How films that contain mercury differ in mean nearest-neighbour distance and surface energy

Here are 11 films that contain mercury, with their mean nearest-neighbour distance and surface energy as calculated with PET-MAD-S 1.6 using UPET 0.3.1.

| crystal | crystal structure | film | mean nearest-neighbour distance (Å) | surface energy (J/m²) |
|---|---|---|---|---|
| CdHgS2(100) | Pna2_1 | 14.3 Å | 2.4983 | 0.31 |
| Au9HgSn2(100) | C2 | 8.8 Å | 2.7446 | 0.54 |
| MgCd2HgSe4(010) | Cm | 4.3 Å | 2.5502 | 0.31 |
| BeCdHgSe3(11-20) | P3m1 | 8.1 Å | 2.4080 | 0.17 |
| Hg2TeSe(11-20) | R3m | 9.0 Å | 2.6698 | 0.17 |
| HgS(10-10) | wurtzite | 7.4 Å | 2.4815 | 0.19 |
| ZnHgSe2(11-20) | R3m | 4.1 Å | 2.4363 | 0.23 |
| GaHg(001) | P2_13 | 5.7 Å | 2.7330 | 0.19 |
| Cd2HgTe2S(010) | Imm2 | 8.9 Å | 2.6644 | 0.25 |
| ZnHgTeSe(11-20) | R3m | 4.3 Å | 2.4926 | 0.23 |
| HgSe(11-20) | wurtzite | 4.3 Å | 2.5637 | 0.17 |

Looking at mean nearest-neighbour distance alone, Au9HgSn2(100) leads with 2.7446 Å, and BeCdHgSe3(11-20) trails with 2.4080 Å. In this table, surface energy and mean nearest-neighbour distance show no clear relation to each other.